Mean nearest-neighbour distance, Debye temperature and shear modulus of crystals that contain germanium

We now look at 9 crystals that contain germanium. Their mean nearest-neighbour distance, Debye temperature and shear modulus, as given below, come from PBE+D3(BJ) calculations carried out in CP2K.

```json
[
  {"crystal": "MgGeO3 (R-3)", "mean nearest-neighbour distance (Å)": 1.9177, "elastic Debye temperature (K)": 682, "shear modulus (GPa)": 95},
  {"crystal": "ZnGeN2 (R3m)", "mean nearest-neighbour distance (Å)": 1.8872, "elastic Debye temperature (K)": 525, "shear modulus (GPa)": 76},
  {"crystal": "GeSn4C3 (P-43m)", "mean nearest-neighbour distance (Å)": 2.2996, "elastic Debye temperature (K)": 378, "shear modulus (GPa)": 59},
  {"crystal": "GeSn2C (P-4m2)", "mean nearest-neighbour distance (Å)": 2.3767, "elastic Debye temperature (K)": 304, "shear modulus (GPa)": 40},
  {"crystal": "BaAlGe (P-6m2)", "mean nearest-neighbour distance (Å)": 2.8771, "elastic Debye temperature (K)": 301, "shear modulus (GPa)": 36},
  {"crystal": "GePb4C3 (P-43m)", "mean nearest-neighbour distance (Å)": 2.4188, "elastic Debye temperature (K)": 236, "shear modulus (GPa)": 35},
  {"crystal": "Ge3Pb (P3m1)", "mean nearest-neighbour distance (Å)": 2.5564, "elastic Debye temperature (K)": 220, "shear modulus (GPa)": 26},
  {"crystal": "Ba3Ge2 (P4_32_12)", "mean nearest-neighbour distance (Å)": 3.1158, "elastic Debye temperature (K)": 177, "shear modulus (GPa)": 16},
  {"crystal": "CsRbGeF6 (F-43m)", "mean nearest-neighbour distance (Å)": 2.1360, "elastic Debye temperature (K)": 167, "shear modulus (GPa)": 7}
]
```

For the shear modulus, the two extremes are MgGeO3, at 95 GPa, and CsRbGeF6, at 7 GPa. If we sort the crystals by Debye temperature, they stand in exactly the same order as when sorted by shear modulus, without exception.